Calculated shear modulus, transverse speed of sound, longitudinal speed of sound and maximum zone-centre phonon frequency without LO shift of crystals that contain magnesium

The table lists the shear modulus, transverse speed of sound, longitudinal speed of sound and maximum zone-centre phonon frequency without LO shift of 6 crystals that contain magnesium. All values were calculated with r2SCAN in the unnamed code. These results say nothing about whether the crystals can be made. Some of them exist only on paper.

| crystal | structure | shear modulus (GPa) | transverse speed of sound (km/s) | longitudinal speed of sound (km/s) | max. phonon at Γ, no LO shift (cm⁻¹) |
|---|---|---|---|---|---|
| MgTe | zinc blende | 13.65 | 1.91 | 3.9 | 238.2 |
| MgZnCdTe3 | P3m1 | 16.20 | 1.80 | 3.6 | 267.5 |
| MgAu | CsCl type | 32.55 | 1.76 | 3.6 | 199.0 |
| Mg2ZnCdO4 | Pm | 37.73 | 2.83 | 6.1 | 595.9 |
| MgSnN2 | P3m1 | 62.98 | 3.52 | 6.4 | 676.1 |
| CaMgHf2P4 | P4/mmm | 67.24 | 3.39 | 5.7 | 415.3 |

Crystals with a higher longitudinal speed of sound mostly have a higher maximum zone-centre phonon frequency without LO shift as well. This is a trend, not a strict rule. MgTe and MgZnCdTe3 go against this trend. The longitudinal speed of sound of MgTe is higher (3.9 km/s against 3.6 km/s). But its maximum zone-centre phonon frequency without LO shift is lower (238.2 cm⁻¹ against 267.5 cm⁻¹).